The table lists the density of states near the Fermi level, Fermi velocity and mean nearest-neighbour distance of 7 crystals that contain boron, calculated with SCAN in VASP.

```
crystal        DOS within 0.2 eV of the Fermi level (states/eV per atom)  mean Fermi velocity (×10⁵ m/s)  mean nearest-neighbour distance (Å)
NbVB (P3m1)                                                         0.68                           3.608                                 2.16
NbB2 (P6/mmm)                                                       0.33                           8.591                                 2.00
BSbN2 (P-4m2)                                                       0.52                           4.314                                 1.79
VB2 (P6/mmm)                                                        0.38                           5.093                                 1.91
MoB2 (P6/mmm)                                                       0.47                           6.787                                 1.96
ScB2 (P6/mmm)                                                       0.28                           6.280                                 2.05
TaB2 (P6/mmm)                                                       0.32                           9.185                                 1.99
```

As a rule, though not always, a higher density of states near the Fermi level comes with a lower Fermi velocity. Compare NbB2 and ScB2: the density of states near the Fermi level is higher for NbB2 (0.33 states/eV per atom as opposed to 0.28 states/eV per atom), yet the Fermi velocity of NbB2 is higher, at 8.591 ×10⁵ m/s against 6.280 ×10⁵ m/s. Going down the group for one element, as in VB2 0.38 states/eV per atom, NbB2 0.33 states/eV per atom, TaB2 0.32 states/eV per atom, the density of states near the Fermi level becomes smaller with each step.